### Volume per atom, density and formation energy, crystals of three elements

The table lists volume per atom, density and formation energy for 9 crystals of three elements. All values are calculated with PBEsol in GPAW 26.7.0.

```
crystal,volume per atom (Å³),density (g/cm³),formation energy (eV/atom)
Ca3SnH2 (Cmcm),21.286,3.13,-0.6775
KGaTe2 (I-42d),35.179,4.30,-0.6305
Ca2CdSb (Amm2),28.761,4.54,-0.7036
BaGe2P2 (I4/mmm),23.085,4.96,-0.3532
Zn2HgSe3 (I2_12_12_1),21.812,7.21,-0.3875
Cu3AuSn4 (P2/m),19.394,9.23,-0.1114
InNiPd (P4/nmm),15.593,9.94,-0.2175
Ag2HgSi (F-43m),17.887,10.31,0.2862
TaAlRu2 (P4/mmm),14.407,11.82,-0.6376
```

KGaTe2 has the largest volume per atom (35.179 Å³), and TaAlRu2 has the smallest volume per atom (14.407 Å³). Where volume per atom is larger, density is mostly lower. An exception is Ca2CdSb: its volume per atom is larger than that of Ca3SnH2 (28.761 Å³ against 21.286 Å³), yet its density is higher (4.54 g/cm³ against 3.13 g/cm³). The mean atomic mass explains the higher density of Ca2CdSb relative to Ca3SnH2: 78.58 u versus 40.16 u, enough to outweigh its larger volume per atom.